Band gaps across crystals of space group R-3m that contain oxygen

We ran r2SCAN+D3(BJ) calculations in VASP on 7 crystals of space group R-3m that contain oxygen, and the table shows the resulting band gaps. The crystal structures used here had been relaxed beforehand with PBEsol. The mean atomic mass is not a result of the calculations but follows directly from the chemical formula.

```
crystal  band gap (eV)  mean atomic mass (u)
Mg3ZnO4            4.1                 25.29
MgZnO2             3.3                 30.42
NaInO2             1.3                 42.45
AlInO2             0.0                 43.45
LaCuO2             2.8                 58.61
InAgO2             0.8                 63.67
AlHgO2             0.0                 64.89
```

For the 3 crystals that contain indium, the band gap averages 0.7 eV, whereas the other crystals come to 2.5 eV on average. As a rule of thumb for this table, a larger band gap goes along with a lower mean atomic mass, though not in every case. The tendency does not hold for InAgO2 and AlInO2. Although the band gap of InAgO2 is larger (0.8 eV against 0.0 eV), its mean atomic mass is higher than that of AlInO2 (63.67 u against 43.45 u).